# Table of effective hole mass and effective electron mass for single layers

The following table covers 15 single layers and gives their effective hole mass and effective electron mass as calculated with PBEsol in VASP.

```
crystal,hole mass (mₑ),electron mass (mₑ)
CdI2,1.420,0.45
Ga2InTeSe2,0.223,0.16
GaInSe2,2.680,0.15
Al5GaTe2Se4,0.251,0.46
Sb2As2Te2SeS3,0.264,0.25
Bi2Te3,0.550,0.09
HfO2,1.581,1.42
GaIn3Te2Se2,0.235,0.18
HgSbSeS2,0.472,0.30
ZrHfSe4,0.161,0.29
Pb4TeSeS2,0.231,0.16
As,0.071,0.38
GaSbSe2S,0.397,0.33
InSnBiTe4,0.216,0.25
CrCoCl6,3.217,3.46
```

CrCoCl6 tops the table in effective electron mass with 3.46 mₑ. Bi2Te3 sits at the bottom with 0.09 mₑ. In this set the effective hole mass does not follow the effective electron mass in any clear way. For the 9 crystals that contain selenium, the effective electron mass averages 0.25 mₑ. The rest average 1.01 mₑ.